Below, 11 crystals that contain titanium are compared by their bulk modulus and shear modulus, each calculated with MEAM as implemented in LAMMPS.

```
crystal     structure  bulk modulus (GPa)  shear modulus (GPa)
TiAl4Ni          Amm2              126.79                   49
TiN         rock salt              299.24                  192
Ti3Al2Ni3          Pm              143.39                   62
Ti7V            P-6m2              113.13                   42
TiNi        CsCl type              142.33                   57
TiV              R-3m              109.20                   25
Ti3Ni5           Amm2              139.08                   59
Ti5Co11          P4mm              182.57                   68
TiNi3      Cu3Au type              166.98                   75
TiCo        CsCl type              176.49                  111
TiAl2Ni3        P-3m1              164.06                   52
```

There is a general trend for the shear modulus to be higher where the bulk modulus is higher. TiAl2Ni3 does not fit this tendency: its bulk modulus is higher than that of Ti3Ni5 (164.06 GPa against 139.08 GPa), yet its shear modulus is lower (52 GPa against 59 GPa). Among these crystals, TiN has the highest bulk modulus at 299.24 GPa, while TiV has the lowest at 109.20 GPa.